### Mean nearest-neighbour distance, density and shear modulus across crystals of space group C2/c

For 11 crystals of space group C2/c, the mean nearest-neighbour distance, density and shear modulus were calculated with PET-OMat-S, using UPET. The results are collected in the table that follows. The mean atomic mass is included for reference. It depends only on the formula and not on any calculation.

```
crystal    mean nearest-neighbour distance (Å)  density (g/cm³)  mean atomic mass (u)  shear modulus (GPa)
K3GaP2                                  2.7434             1.82                    41                    3
Li5HfP3                                 2.5247             3.21                    34                   32
V2S5                                    2.1896             3.43                    37                   42
KFeTe2                                  2.8028             4.39                    88                    5
Zr2PtSnS8                               2.4833             4.51                    63                   20
RbFeTe2                                 2.8421             4.61                    99                    5
CsFeTe2                                 2.8813             4.69                   111                    4
PdAs2                                   2.4632             6.90                    85                   33
PtP2                                    2.2610             8.30                    86                   66
TaNb2C3                                 2.2338             9.81                    67                  163
TaW2Mo                                  2.7725            16.22                   161                  101
```

Among these crystals, TaNb2C3 has the highest shear modulus, at 163 GPa, and K3GaP2 the lowest, at 3 GPa. The table points to an inverse tendency: the shear modulus mostly declines as the mean nearest-neighbour distance grows. The trend fails for TaW2Mo against Zr2PtSnS8: TaW2Mo leads in mean nearest-neighbour distance (2.7725 Å against 2.4833 Å), but its shear modulus is higher (101 GPa against 20 GPa).